## Calculated isotopically pure lattice thermal conductivity at 300 K, elastic constant C44 and Poisson's ratio for crystals of space group P3m1

We start from a table of 6 crystals of space group P3m1. The columns give the isotopically pure lattice thermal conductivity at 300 K, elastic constant C44 and Poisson's ratio, which were obtained from PET-MAD-S 1.6+D3(BJ) calculations run in UPET 0.3.1. One column is different: the mean atomic mass is simply taken from the formula of each crystal.

| crystal | mean atomic mass (u) | lattice thermal conductivity at 300 K, single isotopes (W/(m K)) | C44 (GPa) | Poisson's ratio |
|---|---|---|---|---|
| AsTeI | 110 | 4.20 | 11 | 0.24 |
| MgZnSe2 | 62 | 16.81 | 17 | 0.33 |
| In6As5P | 91 | 21.04 | 22 | 0.31 |
| Al6As5P | 47 | 61.31 | 33 | 0.26 |
| Ga6As5P | 69 | 30.44 | 35 | 0.24 |
| GaAlP2 | 40 | 60.26 | 41 | 0.25 |

- There is a clear tendency here: where the isotopically pure lattice thermal conductivity at 300 K is higher, the elastic constant C44 is usually higher too.
- Compare Al6As5P and Ga6As5P. Al6As5P has the higher isotopically pure lattice thermal conductivity at 300 K, 61.31 W/(m K) against 30.44 W/(m K). But its elastic constant C44, 33 GPa, is lower than the 35 GPa of Ga6As5P.
- The series Al6As5P 33 GPa, Ga6As5P 35 GPa, In6As5P 22 GPa changes only one element, moving down a group, but the elastic constant C44 neither rises nor falls throughout.
- Of all the crystals listed, GaAlP2 has the highest elastic constant C44, 41 GPa, while AsTeI has the lowest, 11 GPa.